### Scandium-doped crystals: calculated substitution energy and change in volume per atom

Using UPET, we computed the substitution energy and change in volume per atom of 12 scandium-doped crystals at the PET-OMat-S level. The results are listed in the table.

```
crystal  crystal structure                      defect  substitution energy (eV)  change in volume (%)
Y2Si2O7               C2/m  Sc-doped, cell of 33 atoms                     0.483                -2.158
ZrHfC2              P4/mmm  Sc-doped, cell of 32 atoms                     1.025                -0.227
HfIr3           Cu3Au type  Sc-doped, cell of 32 atoms                     0.788                -0.155
HfW2           cubic Laves  Sc-doped, cell of 24 atoms                     0.540                 0.119
Zr3Hf             P6_3/mmc  Sc-doped, cell of 24 atoms                    -0.181                 0.137
Nb                     bcc  Sc-doped, cell of 32 atoms                     0.661                 0.616
NbSiC2                P3m1  Sc-doped, cell of 32 atoms                    -0.496                 0.620
HfGeO4              I4_1/a  Sc-doped, cell of 24 atoms                     2.764                 0.686
ZnTe              wurtzite  Sc-doped, cell of 36 atoms                    -0.607                 1.466
TiB2                P6/mmm  Sc-doped, cell of 24 atoms                     0.649                 1.882
TiGeO4             P-42_1m  Sc-doped, cell of 24 atoms                     1.165                 2.294
Ge3N4                Fd-3m  Sc-doped, cell of 28 atoms                    -1.576                 2.378
```

The change in volume per atom does not follow the substitution energy in any clear way across the table. Separating the 3 crystals that contain germanium from the rest gives mean values of the change in volume per atom of 1.786 % and 0.256 %, respectively. The change in volume per atom ranges from -2.158 % for Sc-doped Y2Si2O7 to 2.378 % for Sc-doped Ge3N4. The defects were treated as neutral, and their energies are referenced to atoms exchanged with the pure elements.